For 11 crystals of three elements I calculated the density, elastic constant C11 and maximum zone-centre phonon frequency without LO shift with MACE-MPA-0, running the calculations in MACE. The table lists the results.

| crystal | density (g/cm³) | C11 (GPa) | max. phonon at Γ, no LO shift (cm⁻¹) |
|---|---|---|---|
| NiCu2Ag (P4mm) | 9.2 | 194 | 226.80 |
| Mn3Zn2Al (P4/mmm) | 6.6 | 207 | 298.95 |
| Ti2ZnPd (P4/mmm) | 7.1 | 123 | 211.12 |
| AlCuPt6 (P4/mmm) | 17.6 | 277 | 207.34 |
| Mn3Zn4W (P4/mmm) | 9.0 | 106 | 249.12 |
| AgAuPb4 (I422) | 11.7 | 57 | 116.46 |
| TaRuGe2 (Heusler) | 11.4 | 313 | 163.68 |
| InAu4Sb (F-43m) | 13.3 | 87 | 175.96 |
| InMo4S8 (F-43m) | 5.1 | 145 | 413.18 |
| TiNbAl2 (Heusler) | 4.8 | 11 | 263.66 |
| ZrTa2Si3 (P-3m1) | 8.5 | 221 | 350.81 |

The density and the elastic constant C11 do not follow each other in any clear way here. The elastic constant C11 ranges from 11 GPa for TiNbAl2 up to 313 GPa for TaRuGe2.